The table lists the density and volume per atom of 15 crystals that contain tantalum, as calculated with PET-OMAD-S in UPET. The mean atomic mass is not a result of the calculations, but follows directly from the formula.

| crystal | structure | density (g/cm³) | volume per atom (Å³) | mean atomic mass (u) |
|---|---|---|---|---|
| ZrTiTa12 | R-3 | 15.4 | 17.80 | 165.04 |
| Ti2Ta2NbSi5 | R3m | 7.0 | 16.31 | 69.10 |
| Hf4Ta5VSi6 | P3 | 11.7 | 16.27 | 114.89 |
| Ta5P6 | P6_3/mcm | 10.2 | 16.15 | 99.14 |
| TiTa5Ru6 | P2/m | 14.2 | 15.24 | 129.92 |
| Ta2PN2Cl | Pc | 9.1 | 13.95 | 76.06 |
| MgTa2O6 | C2/m | 7.2 | 12.34 | 53.58 |
| TaMoN | I-4m2 | 13.0 | 12.34 | 96.97 |
| TaO | Pm-3m | 13.4 | 12.23 | 98.47 |
| ZrTa2C3 | P-3m1 | 11.8 | 11.44 | 81.53 |
| HfTa2W2C5 | C2/m | 14.8 | 10.87 | 96.81 |
| Ta2Nb2VMoN6 | P-6 | 10.0 | 10.79 | 64.89 |
| Ta2VN3 | P-6 | 12.0 | 10.53 | 75.81 |
| TaVN2 | P31m | 10.6 | 10.21 | 64.98 |
| TaBe12 | I4/mmm | 4.3 | 8.54 | 22.24 |

The volume per atom ranges from 8.54 Å³ for TaBe12 to 17.80 Å³ for ZrTiTa12. As a general tendency, the volume per atom is larger where the mean atomic mass is higher. The tendency does not hold for every pair. For TaO, the mean atomic mass is higher than for Ti2Ta2NbSi5 (98.47 u and 69.10 u), but the volume per atom is smaller (12.23 Å³ and 16.31 Å³). A further exception is Ta2VN3. Its mean atomic mass of 75.81 u is higher than the 53.58 u of MgTa2O6, yet its volume per atom, 10.53 Å³, is smaller than that of MgTa2O6 (12.34 Å³).